Point defects in crystals that contain gallium: density of states near the Fermi level, maximum shift of a host atom and defect formation energy

This page lists the density of states near the Fermi level, maximum shift of a host atom and defect formation energy of 9 point defects in crystals that contain gallium. I calculated all values with r2SCAN in VASP 6.6.1.

| crystal | crystal structure | defect | DOS within 0.4 eV of the Fermi level (states/eV per atom) | max. shift of a host atom (Å) | defect formation energy (eV) |
|---|---|---|---|---|---|
| GaInSb2 | R3m | Sb interstitial, cell of 29 atoms | 0.129 | 1.518 | 2.6 |
| GaCuS2 | R-3m | O interstitial, cell of 29 atoms | 0.142 | 0.776 | -1.0 |
| Ga2SbAs | P3m1 | Ga interstitial, cell of 37 atoms | 0.180 | 0.133 | 2.0 |
| Ga2InBi2Sb | P3m1 | Sb vacancy, cell of 23 atoms | 0.217 | 0.813 | 2.4 |
| Li2Ga | Cmcm | Li vacancy (14-fold site), cell of 35 atoms | 0.243 | 0.731 | 0.2 |
| Ga2Au | antifluorite | H interstitial, cell of 25 atoms | 0.257 | 0.325 | 0.9 |
| Ga2Cu | P4/mmm | Cu-on-Ga antisite, cell of 24 atoms | 0.269 | 0.142 | 0.1 |
| Ga6Bi5Sb | Pmm2 | Ga vacancy (site 2 of 4), cell of 23 atoms | 0.340 | 0.386 | 1.5 |
| YGa2 | P6/mmm | Y vacancy, cell of 23 atoms | 0.408 | 0.025 | 1.8 |

Of all entries, the Sb interstitial in GaInSb2 has the largest maximum shift of a host atom, at 1.518 Å, and the Y vacancy in YGa2 has the smallest, at 0.025 Å. On the whole, density of states near the Fermi level falls as maximum shift of a host atom rises in this table, with some exceptions. The Ga vacancy in Ga6Bi5Sb does not fit the trend. Compared with the Ga interstitial in Ga2SbAs, its maximum shift of a host atom is larger (0.386 Å against 0.133 Å), while its density of states near the Fermi level is higher (0.340 states/eV per atom against 0.180 states/eV per atom).

All defects here are neutral. Their energies refer to exchanging atoms with the pure elements.